Computed band gaps of selected crystals that contain indium

For 17 crystals that contain indium, the table lists band gaps as calculated at the HSEsol level in VASP. The geometries come from a prior relaxation with PBEsol. I did not calculate the mean atomic mass. It follows from the chemical formula.

```
crystal     structure  band gap (eV)  mean atomic mass (u)
InAs           P4/mmm            0.0                  94.9
In4PN3          P-43m            0.0                  66.5
GaInSbN            Pm            0.0                  80.1
In2SbP          P-4m2            0.4                  95.6
In3As2P        P6_3mc            0.6                  87.5
AlIn4As5           Cm            0.8                  86.1
AlInSbAs         Pmm2            0.8                  84.6
GaIn3N4         P-43m            1.0                  58.8
InBiS2           P3m1            1.4                  97.0
Y3Sc2InN6        P2/m            1.5                  46.3
Sc3AlInN5        P2/m            2.0                  34.7
ScInN2           P3m1            2.4                  46.9
Y2AlIn2N5        R-3m            2.5                  50.4
In2CuAgCl8        P-4            2.9                  57.1
MnInCl3           R3m            3.6                  55.2
Al2InN3         P-3m1            3.8                  35.1
LaInO3           R-3c            4.4                  60.3
```

I see a general tendency for the mean atomic mass to decrease as the band gap increases. InBiS2 goes against this. Its band gap is larger than that of In4PN3 (1.4 eV against 0.0 eV), yet its mean atomic mass is higher (97.0 u against 66.5 u). I find a mean band gap of 0.3 eV for the 3 crystals that contain phosphorus and of 1.9 eV for the remainder.